Point defects in crystals that contain magnesium: defect formation energy, maximum atomic spin moment and gap between filled and empty levels

Below are the calculated defect formation energy, maximum atomic spin moment and gap between filled and empty levels of 9 point defects in crystals that contain magnesium. The calculations used PBE+D3(BJ) as implemented in VASP.

```
crystal,crystal structure,defect,defect formation energy (eV),max. spin moment of an atom (μB),gap between filled and empty levels (eV)
MgCl2,R-3m,"Cl vacancy, cell of 35 atoms",1.66,0.0,1.01
Mg3Cl5F,P3m1,"Cl interstitial, cell of 37 atoms",1.25,0.4,0.84
MgZnCl4,P2/m,"Cl vacancy (next to 1 Mg and 2 Zn), cell of 23 atoms",3.96,0.3,0.42
MgHgI4,P2_1/m,"I-on-Hg antisite, cell of 24 atoms",1.31,0.2,0.00
MgSiO3,R3c,"Mg vacancy, cell of 39 atoms",8.51,0.2,0.00
Mg3H4O5,P-3m1,"H vacancy (site 1 of 2), cell of 47 atoms",2.78,0.5,0.00
MgBr2,CdI2 type,"Mg vacancy, −0.5% biaxial strain in the (0001) plane, cell of 26 atoms",1.22,0.2,0.00
MgZn2Sn3O6,Pm,"O vacancy (next to 3 Sn and 1 Zn), cell of 23 atoms",3.24,0.0,0.00
MgAl2SiO6,P-3m1,"Mg vacancy, cell of 39 atoms",9.26,0.3,0.00
```

- Within this set, there is no evident tendency linking defect formation energy with gap between filled and empty levels.
- The highest defect formation energy in the table belongs to the Mg vacancy in MgAl2SiO6 (9.26 eV), the lowest to the Mg vacancy in MgBr2 (1.22 eV).
- Among the 4 crystals that contain oxygen, the defect formation energy averages 5.95 eV. For the remaining crystals, the average is 1.88 eV.

The defect energies are given for neutral defects, with atoms exchanged with the pure elements.